# Calculated band gaps of crystals that contain arsenic

For 11 crystals that contain arsenic, the band gaps come from calculations with PBE0@PBE in GPAW 26.7.0. The table collects them. Relaxation of the structures was done earlier, with PBEsol. The formula alone gives the mean atomic mass. No calculation was needed for it.

| crystal | mean atomic mass (u) | band gap (eV) |
|---|---|---|
| BaPb2As2O8 (P1) | 63.81 | 5.41 |
| Cd2As2O7 (C2/m) | 44.24 | 4.14 |
| Al2GaSb2As (Cm) | 73.69 | 1.54 |
| Ga3SbAsP (Cm) | 72.80 | 1.79 |
| AlGa2AsP2 (I-4m2) | 50.55 | 2.73 |
| LiBeAs (P4/nmm) | 30.29 | 2.28 |
| RbYCdAs2 (Cmc2_1) | 87.33 | 2.04 |
| Al6Sb5As (P31m) | 70.47 | 2.20 |
| GaAl3As4 (P-4m2) | 56.29 | 2.69 |
| Al2AsP (P3m1) | 39.96 | 3.05 |
| RuAs2 (Pnnm) | 83.64 | 1.54 |

The mean atomic mass and the band gap tend to move in opposite directions. A higher mean atomic mass usually comes with a smaller band gap. BaPb2As2O8 and LiBeAs go against this. BaPb2As2O8 has a higher mean atomic mass (63.81 u against 30.29 u), yet its band gap is larger (5.41 eV against 2.28 eV). The mean band gap is 1.84 eV for the 3 crystals that contain antimony, and 2.98 eV for the others.